The values in the table below are the bulk modulus, shear modulus and density of 7 crystals that contain copper, calculated with WC using SIESTA 5.4.2.

| crystal | bulk modulus (GPa) | shear modulus (GPa) | density (g/cm³) |
|---|---|---|---|
| CuAg3I4 (P-43m) | 41.3 | 6.3 | 5.876 |
| CuAgI2 (P-4m2) | 44.2 | 6.9 | 5.936 |
| Cu3AgI4 (P-43m) | 47.4 | 7.7 | 5.974 |
| AlCuSn (Ima2) | 90.6 | 34.0 | 6.673 |
| MgCu2 (P6/mmm) | 95.4 | 42.3 | 6.023 |
| InCu2Ag (P4/mmm) | 123.0 | 34.9 | 9.520 |
| CuAg3 (Cu3Au type) | 130.1 | 40.3 | 10.316 |

MgCu2 comes out with the highest shear modulus in the table (42.3 GPa), and CuAg3I4 with the lowest shear modulus (6.3 GPa). The shear modulus follows the bulk modulus fairly well, in the sense that crystals whose bulk modulus is higher mostly have a higher shear modulus too. Not every pair fits, though. InCu2Ag has a bulk modulus of 123.0 GPa and MgCu2 one of 95.4 GPa, so InCu2Ag is the one with the higher bulk modulus, and still its shear modulus of 34.9 GPa is lower than the 42.3 GPa of MgCu2. Averaged over the 3 crystals that contain iodine, the shear modulus is 7.0 GPa, compared with 37.9 GPa for the rest.